Table of density and lattice parameter c for crystals with the hcp structure

For 7 crystals with the hcp structure we computed the density and lattice parameter c at the BLYP level in SIESTA. The results are given in the following table.

| crystal | density (g/cm³) | c (Å) |
|---|---|---|
| Li | 0.59 | 5.0034 |
| Mg | 1.74 | 5.2049 |
| La | 5.71 | 6.2615 |
| Zn | 7.22 | 4.9548 |
| Cu | 8.46 | 4.2554 |
| Rh | 11.42 | 4.4687 |
| Ru | 11.58 | 4.3589 |

As a rule of thumb for this table, the larger the lattice parameter c, the lower the density, although the trend is not strict. For La against Li it works the other way: the larger lattice parameter c belongs to La (6.2615 Å against 5.0034 Å), but the density of La is higher (5.71 g/cm³ against 0.59 g/cm³). The density is highest for Ru (11.58 g/cm³) and lowest for Li (0.59 g/cm³).